In this experiment 11 crystals of space group P-43m were calculated with PET-OMAD-S in UPET, and their Grüneisen parameter, transverse speed of sound and mean nearest-neighbour distance are set out below.

```
crystal	Grüneisen parameter at 300 K	transverse speed of sound (km/s)	mean nearest-neighbour distance (Å)
Al3BN4	0.9	6.93	1.74
Ga3BN4	0.8	4.63	1.75
Si7Ge	0.4	4.24	2.36
Ni4Si5Ge3	1.7	2.59	2.37
Zn4TeSe3	0.8	2.22	2.48
ZrTi3Ni4Sn4	1.6	3.03	2.55
Li4Al4Si3Ge	1.2	4.57	2.55
Al3InSb4	1.0	2.38	2.69
ZnCd3Te4	0.9	1.66	2.71
Mg4AgPd3Sb4	1.8	2.03	2.72
Mg4Ag4BiSb3	2.1	1.51	2.80
```

The largest Grüneisen parameter belongs to Mg4Ag4BiSb3 (2.1) and the smallest to Si7Ge (0.4). On the whole, the Grüneisen parameter is larger where the mean nearest-neighbour distance is larger. ZnCd3Te4 and Ni4Si5Ge3 do not fit the pattern. With 2.71 Å, ZnCd3Te4 has a larger mean nearest-neighbour distance than Ni4Si5Ge3 with 2.37 Å, yet the Grüneisen parameter of ZnCd3Te4 (0.9) is smaller than that of Ni4Si5Ge3 (1.7). A mean Grüneisen parameter of 1.6 is found for the 3 crystals that contain antimony, and of 1.0 for the rest.